## Indium-doped crystals that contain oxygen: distance to the site's neighbours, change in volume per atom and maximum gap near the Fermi level

This table covers distance to the site's neighbours, change in volume per atom and maximum gap near the Fermi level for 12 indium-doped crystals that contain oxygen. The numbers come from calculations. They were run in VASP with PBEsol.

| crystal | crystal structure | defect | mean distance to neighbours (Å) | change in volume (%) | max. gap near the Fermi level (eV) |
|---|---|---|---|---|---|
| MgZnCdO3 | P3m1 | In-doped, cell of 24 atoms | 2.198 | 3.844 | 0.735 |
| NaSn2BiO6 | R3 | In-doped, cell of 30 atoms | 2.178 | 0.757 | 1.662 |
| TiMnO3 | R-3 | In-doped, cell of 40 atoms | 2.164 | 0.998 | 0.790 |
| Mg3ZnO4 | Pmm2 | In-doped, +0.75% biaxial strain in the (010) plane, cell of 32 atoms | 2.147 | 2.005 | 1.540 |
| Ti3PbO8 | Cmmm | In-doped, cell of 48 atoms | 2.145 | −0.405 | 0.976 |
| Ba2HfPbO6 | P4/mmm | In-doped, cell of 40 atoms | 2.143 | −0.214 | 1.531 |
| MgO | wurtzite | In-doped, cell of 36 atoms | 2.139 | 2.802 | 2.749 |
| ScAlO3 | R3c | In-doped, cell of 40 atoms | 2.126 | 3.911 | 4.625 |
| TiO2 | Pnnm | In-doped, −1.2% biaxial strain in the (100) plane, cell of 24 atoms | 2.110 | 2.236 | 1.998 |
| ZrHf3O8 | Pmm2 | In-doped, cell of 24 atoms | 2.102 | 1.676 | 3.946 |
| Si2GeSnO8 | Cmmm | In-doped, cell of 48 atoms | 2.083 | 2.603 | 2.372 |
| Al2SiO5 | Pnma | In-doped, cell of 32 atoms | 1.993 | 2.612 | 4.094 |

A larger maximum gap near the Fermi level mostly goes with a smaller distance to the site's neighbours. The link is not strict. Not every pair fits. In-doped NaSn2BiO6 has the larger maximum gap near the Fermi level, 1.662 eV compared with 0.976 eV for In-doped Ti3PbO8. Its distance to the site's neighbours, 2.178 Å, is larger than the 2.145 Å of In-doped Ti3PbO8. In-doped ScAlO3 and In-doped Si2GeSnO8 likewise go against the tendency. The maximum gap near the Fermi level of In-doped ScAlO3 is 4.625 eV, and that of In-doped Si2GeSnO8 is 2.372 eV. The larger maximum gap near the Fermi level belongs to In-doped ScAlO3. Even so, In-doped ScAlO3 has the larger distance to the site's neighbours. Its value is 2.126 Å, compared with 2.083 Å for In-doped Si2GeSnO8. Among these crystals, In-doped MgZnCdO3 has the largest distance to the site's neighbours. In-doped Al2SiO5 has the smallest one.